The outward shift of the neighbours and defect formation energy of arsenic vacancies, calculated

This table holds outward shift of the neighbours and defect formation energy of 11 arsenic vacancies, all worked out by calculation in SevenNet with SevenNet-l3i5.

```
crystal     crystal structure                                                defect  mean outward shift of neighbours (Å)  defect formation energy (eV)
Ga3B4As7                  R3m            As vacancy (site 5 of 7), cell of 41 atoms                                -0.383                          0.40
Zr2As3Se                 P4mm            As vacancy (5-fold site), cell of 23 atoms                                 0.110                          2.01
AlInAs2                   R3m  As vacancy (next to 1 Al and 3 In), cell of 31 atoms                                -0.429                          1.88
Ga2AsP                     Cm            As vacancy (site 2 of 2), cell of 31 atoms                                -0.014                          2.59
ZnSiSbAs                  R3m                          As vacancy, cell of 27 atoms                                 0.185                          1.87
GaAs                 wurtzite                          As vacancy, cell of 35 atoms                                 0.048                          2.54
Al3Ga4As7                 R3m            As vacancy (site 6 of 7), cell of 55 atoms                                -0.343                          3.60
Cd3As2               P4_2/nmc            As vacancy (site 1 of 3), cell of 39 atoms                                -0.297                          0.95
Al2GaSbAs2               P3m1  As vacancy (next to 1 Al and 3 Ga), cell of 23 atoms                                -0.490                          2.63
AlAs              zinc blende                          As vacancy, cell of 53 atoms                                -0.370                          3.55
RbZn4As3               P4/mmm            As vacancy (8-fold site), cell of 31 atoms                                -0.333                          1.08
```

The defect formation energy and the outward shift of the neighbours appear unrelated across this table. The lowest defect formation energy is that of the As vacancy in Ga3B4As7, 0.40 eV. The highest is that of the As vacancy in Al3Ga4As7, 3.60 eV.

Defect energies here are for neutral defects, with atoms exchanged with the pure elements.